Table of band gaps for crystals that contain caesium

With HSE06 in Quantum ESPRESSO, the band gaps were calculated for 8 crystals that contain caesium, and the table collects the results. All structures used here had previously been relaxed with PBE. The column of mean atomic mass is derived from the formula rather than calculated.

| crystal | band gap (eV) | mean atomic mass (u) |
|---|---|---|
| Cs2S3 (Cmc2_1) | 2.4 | 72.40 |
| Cs2S (antifluorite) | 2.8 | 99.29 |
| Cs2Na2SiO4 (P-1) | 4.4 | 44.88 |
| Cs2NaLiSiO4 (P1) | 4.8 | 43.09 |
| CsKBr2 (R-3m) | 5.3 | 82.95 |
| Cs2Li2SiO4 (P-1) | 5.3 | 41.31 |
| CsClO4 (F-43m) | 7.1 | 38.73 |
| CsLuS2O8 (C2/m) | 7.3 | 41.67 |

- Crystals with a higher mean atomic mass tend to have a smaller band gap.
- The tendency does not hold for CsKBr2 and Cs2Na2SiO4: the mean atomic mass of CsKBr2 is higher (82.95 u against 44.88 u), but its band gap, 5.3 eV, is larger than that of Cs2Na2SiO4, 4.4 eV.
- Averaged over the 5 crystals that contain oxygen, the band gap is 5.8 eV, against 3.5 eV for the rest.